Using UPET at the PET-OMAD-S level, the shear modulus, Grüneisen parameter, density and linear thermal expansion coefficient at 300 K were worked out for 10 crystals that contain silver, as the table shows.

```json
[
  {"crystal": "MgAgPdSn (F-43m)", "shear modulus (GPa)": 25.24, "Grüneisen parameter at 300 K": 2.8, "density (g/cm³)": 8.51, "linear thermal expansion at 300 K (×10⁻⁶/K)": 21.6},
  {"crystal": "Mg2AgPdSb2 (P-4m2)", "shear modulus (GPa)": 25.77, "Grüneisen parameter at 300 K": 1.8, "density (g/cm³)": 6.52, "linear thermal expansion at 300 K (×10⁻⁶/K)": 16.0},
  {"crystal": "Zn2AgAu (Heusler)", "shear modulus (GPa)": 25.81, "Grüneisen parameter at 300 K": 2.9, "density (g/cm³)": 11.93, "linear thermal expansion at 300 K (×10⁻⁶/K)": 21.4},
  {"crystal": "ScAlAg2 (Heusler)", "shear modulus (GPa)": 29.19, "Grüneisen parameter at 300 K": 2.2, "density (g/cm³)": 6.93, "linear thermal expansion at 300 K (×10⁻⁶/K)": 16.9},
  {"crystal": "ScInAg2 (Heusler)", "shear modulus (GPa)": 29.75, "Grüneisen parameter at 300 K": 2.2, "density (g/cm³)": 8.38, "linear thermal expansion at 300 K (×10⁻⁶/K)": 17.6},
  {"crystal": "InAgO2 (P6_3/mmc)", "shear modulus (GPa)": 30.21, "Grüneisen parameter at 300 K": 1.1, "density (g/cm³)": 7.20, "linear thermal expansion at 300 K (×10⁻⁶/K)": 7.1},
  {"crystal": "Mg2AgAu (P4/mmm)", "shear modulus (GPa)": 30.29, "Grüneisen parameter at 300 K": 2.2, "density (g/cm³)": 8.43, "linear thermal expansion at 300 K (×10⁻⁶/K)": 21.4},
  {"crystal": "LiAlAg2 (Heusler)", "shear modulus (GPa)": 32.92, "Grüneisen parameter at 300 K": 2.0, "density (g/cm³)": 6.83, "linear thermal expansion at 300 K (×10⁻⁶/K)": 20.8},
  {"crystal": "AlAg (Pmmn)", "shear modulus (GPa)": 45.48, "Grüneisen parameter at 300 K": 1.9, "density (g/cm³)": 6.96, "linear thermal expansion at 300 K (×10⁻⁶/K)": 15.5},
  {"crystal": "AlAgO2 (P6_3/mmc)", "shear modulus (GPa)": 63.07, "Grüneisen parameter at 300 K": 1.3, "density (g/cm³)": 6.32, "linear thermal expansion at 300 K (×10⁻⁶/K)": 7.6}
]
```

The Grüneisen parameter and the linear thermal expansion coefficient at 300 K tended to go up together in this table. The tendency did not hold for ScAlAg2 and LiAlAg2. Although ScAlAg2 had the larger Grüneisen parameter, 2.2 against 2.0, its linear thermal expansion coefficient at 300 K was smaller (16.9 ×10⁻⁶/K against 20.8 ×10⁻⁶/K).